Calculated minimum direct gap, mean nearest-neighbour distance and ionisation energy for sheets that contain zirconium

The table below lists the minimum direct gap, mean nearest-neighbour distance and ionisation energy of 11 sheets that contain zirconium, all calculated with optB88-vdW in CP2K 2026.2.

```
crystal	form	minimum direct gap (eV)	mean nearest-neighbour distance (Å)	ionisation energy (eV)
ZrIN	2 layers	1.9	2.472	5.4
Zr2HfTiSe8	single layer	0.2	2.644	5.7
ZrSe2	single layer	1.1	2.712	5.8
ZrHfSe2S2	single layer	0.8	2.597	6.1
Zr2PtSnS8	2 layers	1.1	2.480	6.6
ZrHfS4	single layer	1.2	2.545	6.7
ZrHf2S6	2 layers	1.6	2.552	6.8
ZrSnS4	single layer	0.7	2.579	6.8
ZrS2	parallel, S over a deeper S	1.7	2.578	6.8
ZrNCl	2 layers	2.1	2.352	6.9
ZrO2	single layer	4.7	2.129	8.1
```

- There is a general tendency for the minimum direct gap to be smaller where the mean nearest-neighbour distance is larger.
- One deviation concerns ZrS2 and Zr2PtSnS8, where the mean nearest-neighbour distance is larger for ZrS2 (2.578 Å, compared with 2.480 Å for Zr2PtSnS8) but the minimum direct gap of ZrS2 (1.7 eV) is larger than that of Zr2PtSnS8 (1.1 eV).
- Splitting the table into the 3 crystals that contain selenium and the rest gives mean values of minimum direct gap of 0.7 eV and 1.9 eV, respectively.
- Across the table, the minimum direct gap ranges from 0.2 eV for Zr2HfTiSe8 to 4.7 eV for ZrO2.